Here are 9 crystals of space group C2/c that contain oxygen. For each I give the formation energy, density, band gap and volume per atom as I calculated them at the PBE level with Quantum ESPRESSO.

```
crystal	formation energy (eV/atom)	density (g/cm³)	band gap (eV)	volume per atom (Å³)
LiNbO3	-2.53	3.969	3.61	12.37
ScNbO4	-3.05	4.966	3.33	11.25
Zn3As2O8	-1.30	4.058	2.36	14.92
Na2PbO2	-1.17	4.643	1.89	20.40
HfSi2O6	-3.03	4.662	5.57	13.09
Zn3P2O8	-1.93	3.591	3.46	13.73
Ag2PbO2	-0.54	8.089	1.35	18.68
Zn3Sb2O8	-1.22	4.555	1.45	15.92
MgZnO2	-1.99	5.115	2.08	9.88
```

The spread in volume per atom is set by Na2PbO2, at 20.40 Å³, and MgZnO2, at 9.88 Å³. There is a loose tendency for crystals with a larger volume per atom to have a higher formation energy too.

HfSi2O6 and MgZnO2 don't fit the trend. Although HfSi2O6 has the larger volume per atom (13.09 Å³ versus 9.88 Å³), its formation energy is lower: -3.03 eV/atom against -1.99 eV/atom. The volume per atom goes up with each heavier member of the group: Zn3P2O8 13.73 Å³, Zn3As2O8 14.92 Å³, Zn3Sb2O8 15.92 Å³.